Computed volume per atom and Poisson's ratio for a set of crystals that contain yttrium

Listed below are the volume per atom and Poisson's ratio of 12 crystals that contain yttrium, as calculated using MACE-MPA-0 and the MACE code.

| crystal | volume per atom (Å³) | Poisson's ratio |
|---|---|---|
| LaYCr2O6 (R3) | 11.97 | 0.297 |
| YSc4InN6 (Pm) | 12.28 | 0.207 |
| YMn6Si4Ge2 (P6/mmm) | 13.77 | 0.220 |
| CsYHf2O6 (P4/mmm) | 14.17 | 0.290 |
| Y6AlGaN8 (P3m1) | 15.99 | 0.339 |
| YBi2ClO4 (P4/mmm) | 17.36 | 0.324 |
| YTaW3Mo (R3m) | 18.58 | 0.356 |
| Y3Zn2Cu (P4/mmm) | 22.35 | 0.276 |
| Y3MgO (Pm-3m) | 22.75 | 0.259 |
| Y5ScAs3Te3 (Cm) | 26.39 | 0.247 |
| Y2Mg3P4 (P-43m) | 26.41 | 0.384 |
| CsRbCa2Y2Te6 (Amm2) | 40.71 | 0.285 |

Among the crystals considered, CsRbCa2Y2Te6 has the largest volume per atom (40.71 Å³) and LaYCr2O6 the smallest (11.97 Å³). No clear relation between the volume per atom and the Poisson's ratio is apparent in these data. The volume per atom of Y5ScAs3Te3 (26.39 Å³) is close to that of Y2Mg3P4 (26.41 Å³), whereas the Poisson's ratio is clearly different, 0.247 against 0.384.

The present calculations give no indication of whether every crystal considered can be synthesised. Some exist only as hypothetical structures.